The density and volume per atom of 8 crystals that contain tellurium follow. They were calculated with GPAW, using PBE+D3(BJ).

```
crystal       structure  density (g/cm³)  volume per atom (Å³)
Bi2Te2Se           P2/m              7.9                 31.75
Bi3Sb3Te4Se2       P3m1              7.5                 30.72
VInTe3             P3m1              6.2                 29.37
Hf4Te4SeS3         P3m1              7.6                 25.50
Hf2TeSe3             Cm              7.8                 25.49
Hf2TeSe2S            Cm              7.5                 25.06
W4Te5Se3             Pm              9.7                 22.98
TiMoTe2Se2           Pm              6.9                 22.31
```

No consistent relation between the density and the volume per atom appears in this set. For any crystal, density equals mean atomic mass over volume per atom. In u and Å³, the conversion factor to g/cm³ is 1.6605. W4Te5Se3 has the highest density in the table, 9.7 g/cm³. VInTe3 has the lowest density, 6.2 g/cm³.